### Results for crystals of space group Cm: volume per atom and density

Calculated values of volume per atom and density follow for 9 crystals of space group Cm. Method: rev-vdW-DF2. Program: CP2K. Unlike the other columns, mean atomic mass is not a calculated value. It is set by the formula.

```
crystal,mean atomic mass (u),volume per atom (Å³),density (g/cm³)
Ti4Te5S3,77.1,24.840,5.157
Al6Se5S,49.1,24.725,3.295
NbWAsP3,74.1,16.110,7.638
In2B2AsN3,46.0,13.055,5.854
W2Sn2SeS7,75.7,21.822,5.761
CrW3O12,49.7,13.663,6.043
Sc2Sb2Te3Se3,95.3,28.946,5.468
Ge2BiSbTe5,123.8,32.903,6.247
Ge2Sb2Te5,114.1,32.614,5.809
```

Ge2BiSbTe5 has the largest volume per atom in the table, at 32.903 Å³. In2B2AsN3 has the smallest, at 13.055 Å³. In most cases, a higher mean atomic mass goes with a larger volume per atom. NbWAsP3 and Al6Se5S go against this. NbWAsP3 has the higher mean atomic mass (74.1 u against 49.1 u), yet its volume per atom is smaller: 16.110 Å³ against 24.725 Å³. A similar mean atomic mass does not mean a similar volume per atom. Al6Se5S and CrW3O12 show 49.1 u and 49.7 u, but 24.725 Å³ and 13.663 Å³. For crystals that contain antimony (3 of them), the average volume per atom is 31.488 Å³. For the others it is 19.036 Å³.